# Poisson's ratio, refractive index, shear modulus and longitudinal speed of sound for a set of crystals that contain chlorine

The Poisson's ratio, refractive index, shear modulus and longitudinal speed of sound of 17 crystals that contain chlorine were computed with PBEsol in the unnamed plane-wave code. The table collects the results.

```
crystal        structure  Poisson's ratio  long-wavelength refractive index  shear modulus (GPa)  longitudinal speed of sound (km/s)
Th2BrN2Cl         P2_1/m           0.2624                             2.528                44.35                               4.011
Th2BrN2Cl           P4mm           0.2626                             2.521                42.96                               3.953
NaLi2Sc3N3Cl3         Cm           0.2600                             2.248                36.40                               6.096
Ac4BrCl3O4          I4mm           0.2937                             2.065                33.57                               3.902
La2BrCl5              Pm           0.2768                             2.013                18.27                               3.761
La2Br5Cl              Pm           0.2782                             2.129                16.59                               3.281
Pb2ClF3              R3m           0.3549                             1.917                13.91                               3.011
Na3LiAgBr2Cl3       Imm2           0.2999                             1.812                13.48                               3.720
Pb5Br8Cl2           P4/n           0.3226                             2.503                13.36                               2.783
CaCl2               Pnnm           0.2578                             1.690                12.41                               4.114
NaLiAg2Cl4          Pmm2           0.3603                             1.971                12.26                               3.723
NaAgCl2             Pmmn           0.3601                             1.926                11.38                               3.614
Ba5Br8Cl2           P4/n           0.3002                             1.879                11.30                               2.941
NaAgCl2             Pmmm           0.3635                             1.938                11.22                               3.624
Cs4Br3Cl           Im-3m           0.2515                             1.770                 9.74                               2.550
CsK3I2Cl2         I4/mmm           0.2878                             1.630                 6.61                               2.745
CsKAg4IBrCl4          Pm           0.3501                             1.873                 3.35                               1.826
```

The refractive index is highest for Th2BrN2Cl (P2_1/m) and lowest for CsK3I2Cl2. The refractive index and the shear modulus tend to rise together. Compare NaAgCl2 (Pmmm) and Na3LiAgBr2Cl3. The refractive index is 1.938 for NaAgCl2 (Pmmm) and 1.812 for Na3LiAgBr2Cl3. The shear modulus of NaAgCl2 (Pmmm), 11.22 GPa, is nevertheless lower than that of Na3LiAgBr2Cl3, 13.48 GPa. With almost equal refractive indices (2.521 and 2.503), Th2BrN2Cl (P4mm) and Pb5Br8Cl2 still differ in shear modulus: 42.96 GPa against 13.36 GPa.